The 8 crystals of space group R-3m in the table below are compared by their minimum optical phonon frequency, elastic constant C44 and bulk modulus, which were computed with MACE at the MACE-MPA-0 level.

```
crystal     min. optical phonon at Γ (cm⁻¹)  C44 (GPa)  bulk modulus (GPa)
Co2NiPd                               46.23         63               185.4
Zr2TiMo2N5                            52.26        143               244.6
Hf3Cr2N5                              57.92         98               237.3
CaLu2ZrCu4                            63.97         32                67.3
ZrCr4N5                               74.70        103               187.7
NiAg                                  95.79         41               122.5
Mg3ZnSn2O8                           137.27         56               149.6
Ti2CO                                184.56        101               212.8
```

In most cases, the crystals with a higher elastic constant C44 are also the ones whose bulk modulus is higher, so the two properties tend to rise together. ZrCr4N5 does not follow this trend, however: its elastic constant C44 is higher than that of Hf3Cr2N5 (103 GPa against 98 GPa), yet its bulk modulus, 187.7 GPa, is lower than the 237.3 GPa of Hf3Cr2N5. The bulk modulus ranges from 67.3 GPa for CaLu2ZrCu4, which has the lowest bulk modulus, up to 244.6 GPa for Zr2TiMo2N5, which has the highest bulk modulus.